Using the unnamed code with PBE, the formation energy, volume per atom and density were calculated for 7 crystals that contain iridium, and the table below presents them side by side. Mean atomic mass is included for comparison, but it comes from the formula and not from the calculations.

| crystal | structure | mean atomic mass (u) | formation energy (eV/atom) | volume per atom (Å³) | density (g/cm³) |
|---|---|---|---|---|---|
| LaIrGe3 | I4mm | 110 | −0.722 | 20.36 | 8.95 |
| Ir4Si3Ge | Pm | 116 | −0.572 | 14.84 | 12.95 |
| Rh5Ir | C2/m | 118 | −0.010 | 14.11 | 13.86 |
| IrRu11 | Pmm2 | 109 | −0.022 | 13.82 | 13.06 |
| Co4IrSi10 | C2/m | 47 | −0.464 | 13.35 | 5.88 |
| Co2NiCu3Ir2 | P1 | 94 | 0.120 | 12.40 | 12.58 |
| IrCo3C | Pm-3m | 76 | 0.273 | 10.82 | 11.70 |

Of all the crystals in the table, LaIrGe3 has the largest volume per atom, at 20.36 Å³, whereas IrCo3C has the smallest volume per atom, at 10.82 Å³. On the whole, the formation energy and the volume per atom move in opposite directions: where the formation energy is higher, the volume per atom is mostly smaller, with some exceptions. A counterexample is provided by Rh5Ir, whose formation energy of −0.010 eV/atom is higher than the −0.464 eV/atom of Co4IrSi10, while its volume per atom (14.11 Å³) is nevertheless larger than the 13.35 Å³ of Co4IrSi10. Averaged over the 3 crystals that contain cobalt, the volume per atom comes to 12.19 Å³. The remaining crystals give a mean of 15.78 Å³.